In this section I turn to 7 crystals of space group P6_3mc that contain tellurium. Their effective hole mass, minimum direct gap and lattice parameter a, as listed below, come from calculations with PBE+D3(BJ) that I carried out in GPAW.

| crystal | hole mass (mₑ) | minimum direct gap (eV) | a (Å) |
|---|---|---|---|
| Zn2HgTe3 | 0.12 | 0.35 | 4.382 |
| Zn2CdTe3 | 0.23 | 0.92 | 4.371 |
| MgZn2Te3 | 0.28 | 1.45 | 4.351 |
| ZnPbTe2 | 0.31 | 0.84 | 4.323 |
| BiTeI | 0.65 | 1.19 | 4.332 |
| WTeSe | 0.95 | 1.39 | 3.382 |
| MoTeSe | 1.08 | 1.29 | 3.380 |

A larger lattice parameter a goes, in most cases, with a smaller effective hole mass. I note an exception in BiTeI and ZnPbTe2. Although BiTeI has a larger lattice parameter a (4.332 Å) than ZnPbTe2 (4.323 Å), its effective hole mass of 0.65 mₑ is larger than the 0.31 mₑ found for ZnPbTe2. No crystal in the table exceeds Zn2HgTe3 in lattice parameter a (4.382 Å), and none falls below MoTeSe (3.380 Å). With a lattice parameter a of 4.371 Å, Zn2CdTe3 is very close to BiTeI at 4.332 Å. The effective hole mass, on the other hand, is 0.23 mₑ for Zn2CdTe3 and 0.65 mₑ for BiTeI. The 4 crystals that contain zinc have a mean lattice parameter a of 4.357 Å, the others one of 3.698 Å.